Densities of states near the Fermi level of crystals that contain zirconium

We take 11 crystals that contain zirconium and compare their densities of states near the Fermi level, calculated with PBE using FLEUR. Before these calculations, the structures had been relaxed with PBEsol. The mean atomic mass column comes from the formula alone, not from the calculations.

| crystal | DOS within 0.2 eV of the Fermi level (states/eV per atom) | mean atomic mass (u) |
|---|---|---|
| Zr4CN3 (Pm-3m) | 0.291 | 52.37 |
| ZrNbN2 (P3m1) | 0.708 | 53.04 |
| Zr3Ag (Cu3Au type) | 1.302 | 95.39 |
| ZrMoN2 (P-3m1) | 0.313 | 53.80 |
| ZrNbWC3 (P3m1) | 0.358 | 67.33 |
| Zr2HfTaN4 (P-6m2) | 0.362 | 74.74 |
| ZrNbV2Si4 (Pmm2) | 0.695 | 49.79 |
| Zr2MoC (P6_3/mmc) | 0.976 | 72.60 |
| ZrHf2NbN4 (I-4m2) | 0.375 | 74.64 |
| ZrVN2 (P4/mmm) | 0.709 | 42.55 |
| ZrCu (P4/nmm) | 0.587 | 77.39 |

Sorting by mean atomic mass does not put the density of states near the Fermi level in any recognisable order. Split the table: the 6 crystals that contain nitrogen average 0.460 states/eV per atom in density of states near the Fermi level, the remaining ones 0.784 states/eV per atom. The highest density of states near the Fermi level belongs to Zr3Ag, at 1.302 states/eV per atom, and the lowest density of states near the Fermi level to Zr4CN3, at 0.291 states/eV per atom. Zr4CN3 and ZrNbN2 match in mean atomic mass, 52.37 u to 53.04 u, yet differ clearly in density of states near the Fermi level, 0.291 states/eV per atom to 0.708 states/eV per atom.